### Calculated distance to the site's neighbours and change in volume per atom of point defects in crystals that contain titanium

UPET 0.3.1 calculations with PET-MAD-S 1.6 supplied the distance to the site's neighbours and change in volume per atom of the 15 point defects in crystals that contain titanium tabulated below.

```
crystal   crystal structure                      defect  mean distance to neighbours (Å)  change in volume (%)
TiAu                 P4/nmm  Pt-doped, cell of 32 atoms                            2.981                 -0.31
Ti3Al              P6_3/mmc  Sc-doped, cell of 24 atoms                            2.925                  1.42
TiPt8                I4/mmm                    12.5% Au                            2.830                  1.71
Ti2Pd                I4/mmm                    5.56% Pt                            2.727                 -0.03
Ti3TaSi8                 Cm  Hf-doped, cell of 24 atoms                            2.727                  1.65
TiSi2                  Cmcm                    12.5% Ge                            2.603                  1.65
HfTiB4               P6/mmm  Ag-doped, cell of 24 atoms                            2.477                  2.98
HfTiVN3                P3m1                     8.33% O                            2.287                  0.44
HfTiCN                  R3m                       25% O                            2.284                  0.32
Ti4O5                  I4/m                      25% Cd                            2.255                 11.44
Ti4AlN5                R-3m                       20% O                            2.203                  0.37
Ti3SiB2            P6_3/mmc                     8.33% N                            2.147                 -1.21
Ti6CN5                 C2/m   B-doped, cell of 24 atoms                            2.138                  1.32
Li3Ti4O8               C2/m                    12.5% Hf                            2.091                  2.47
TiH2               fluorite   N-doped, cell of 24 atoms                            1.931                  2.90
```

In this set, the change in volume per atom does not follow the distance to the site's neighbours in any recognizable way.